# Table of band gap and ionisation energy for films that contain indium

None of the values in this table are measured. The band gap and ionisation energy of these 11 films that contain indium come from LDA calculations carried out in CP2K 2026.2. The structures used here had already been relaxed with another method, r2SCAN.

```
crystal            crystal structure    film  band gap (eV)  ionisation energy (eV)
Sc4AlInN6(010)                  C2/m  14.0 Å            0.5                     3.8
Sc4InN5(010)                    Immm   9.0 Å            0.7                     4.3
Ga3In2SbAs4(100)               I-4m2   8.4 Å            0.5                     4.6
Al2Ga3InSb6(010)                  Cm  19.7 Å            0.4                     4.7
ScAl2InN4(11-20)                P3m1   5.0 Å            1.0                     4.9
Al2GaInSb4(010)                   Cm   8.8 Å            0.8                     4.9
Al2GaInSbAs3(010)                 Cm  10.4 Å            0.8                     5.1
In5Sb3P2(100)                   Imm2   4.4 Å            1.3                     5.2
AlGa2In2P5(11-20)                R3m   4.0 Å            1.9                     5.8
InAgS2(110)                   Pna2_1  10.6 Å            0.6                     5.9
MgInBr3(001)                    Pnma   7.6 Å            3.2                     6.5
```

Of all the crystals listed, MgInBr3(001) has the highest ionisation energy (6.5 eV) and Sc4AlInN6(010) the lowest (3.8 eV). As a rule, the crystals with a higher ionisation energy also have a larger band gap, though the rule is not strict. InAgS2(110) and ScAl2InN4(11-20) run against this: InAgS2(110) has the higher ionisation energy (5.9 eV against 4.9 eV), yet its band gap is smaller (0.6 eV against 1.0 eV). It helps to group the crystals. Those that contain scandium, 3 in all, have a mean ionisation energy of 4.3 eV, while the others come to 5.3 eV. AlGa2In2P5(11-20) and InAgS2(110) have nearly the same ionisation energy, 5.8 eV and 5.9 eV, but clearly different band gaps: 1.9 eV and 0.6 eV.